Maximum atomic spin moment and band gap of crystals that contain manganese

Below are the maximum atomic spin moment and band gap of 13 crystals that contain manganese. The calculations used r2SCAN+rVV10 as implemented in the unnamed plane-wave code. Before the calculations, each structure was relaxed using rVV10.

```json
[
  {"crystal": "Mn2Pb2Te5", "structure": "P-3m1", "max. spin moment of an atom (μB)": 4.22, "band gap (eV)": 0.0},
  {"crystal": "MnFePBr", "structure": "Pmm2", "max. spin moment of an atom (μB)": 3.16, "band gap (eV)": 0.0},
  {"crystal": "Mn2SbPSe6", "structure": "R3", "max. spin moment of an atom (μB)": 4.05, "band gap (eV)": 0.0},
  {"crystal": "MnFeP2Te6", "structure": "R3", "max. spin moment of an atom (μB)": 3.76, "band gap (eV)": 0.0},
  {"crystal": "MnCl3", "structure": "R3", "max. spin moment of an atom (μB)": 4.34, "band gap (eV)": 0.2},
  {"crystal": "MnPSe3", "structure": "C2/m", "max. spin moment of an atom (μB)": 4.43, "band gap (eV)": 0.3},
  {"crystal": "MnSbS3", "structure": "R-3", "max. spin moment of an atom (μB)": 3.02, "band gap (eV)": 0.3},
  {"crystal": "MnFeH4O4", "structure": "P2/m", "max. spin moment of an atom (μB)": 4.27, "band gap (eV)": 0.5},
  {"crystal": "MnNiBr2Cl2", "structure": "C2/m", "max. spin moment of an atom (μB)": 4.44, "band gap (eV)": 1.2},
  {"crystal": "VMnP2S6", "structure": "C2", "max. spin moment of an atom (μB)": 4.29, "band gap (eV)": 1.4},
  {"crystal": "MnZnCl4", "structure": "C2/m", "max. spin moment of an atom (μB)": 4.46, "band gap (eV)": 2.9},
  {"crystal": "MnCl2", "structure": "CdI2 type", "max. spin moment of an atom (μB)": 4.47, "band gap (eV)": 2.9},
  {"crystal": "MnCl2", "structure": "R-3m", "max. spin moment of an atom (μB)": 4.46, "band gap (eV)": 3.1}
]
```

MnCl2 (CdI2 type) has the largest maximum atomic spin moment in the table, 4.47 μB, and MnSbS3 has the smallest maximum atomic spin moment, 3.02 μB. The maximum atomic spin moment and the band gap tend to rise together: a larger maximum atomic spin moment usually comes with a larger band gap. Mn2Pb2Te5 and MnSbS3 go against this tendency. Mn2Pb2Te5 has the larger maximum atomic spin moment (4.22 μB against 3.02 μB), yet its band gap is smaller: 0.0 eV against 0.3 eV. Also compare MnCl3 with MnFeH4O4. Although the maximum atomic spin moment of MnCl3 is larger (4.34 μB versus 4.27 μB), its band gap is smaller (0.2 eV versus 0.5 eV). With a maximum atomic spin moment of 4.44 μB for MnNiBr2Cl2 and 4.47 μB for MnCl2 (CdI2 type), the two are close, yet their band gaps differ: 1.2 eV against 2.9 eV. For the 5 entries that contain chlorine, the mean maximum atomic spin moment comes to 4.43 μB. The other entries average 3.90 μB.